### Mean nearest-neighbour distance and density of states near the Fermi level of crystals of two elements

For each of 18 crystals of two elements the table gives mean nearest-neighbour distance and density of states near the Fermi level from WC calculations run in SIESTA 5.4.2.

| crystal | mean nearest-neighbour distance (Å) | DOS within 0.2 eV of the Fermi level (states/eV per atom) |
|---|---|---|
| Mo6O (P-31m) | 2.1262 | 0.9 |
| CaLi2 (Imma) | 3.0489 | 0.7 |
| TiB2 (P6/mmm) | 1.9566 | 0.1 |
| ScPd3 (Cu3Au type) | 2.7906 | 0.7 |
| LiTi (P4/nmm) | 2.7639 | 0.9 |
| TaRu (CsCl type) | 2.7273 | 1.5 |
| Ni3Pt (Pmmm) | 2.4705 | 1.6 |
| SiSn (R-3m) | 2.5539 | 0.2 |
| NiCu3 (I4/mmm) | 2.4824 | 0.5 |
| ZnNi (CsCl type) | 2.4633 | 0.6 |
| Ni3S2 (R32) | 2.2168 | 0.4 |
| VN (rock salt) | 2.0472 | 0.8 |
| FeCo3 (Pmmm) | 2.4489 | 1.0 |
| SrAg5 (P6/mmm) | 2.8907 | 0.4 |
| Mn6O (P-31m) | 1.9278 | 1.2 |
| LiCd (Fd-3m) | 2.8496 | 0.3 |
| Re3B (Cmcm) | 2.2237 | 0.6 |
| FeN (zinc blende) | 1.8165 | 0.7 |

The mean nearest-neighbour distance ranges from 1.8165 Å for FeN to 3.0489 Å for CaLi2. Here the mean nearest-neighbour distance gives no clear indication of the density of states near the Fermi level.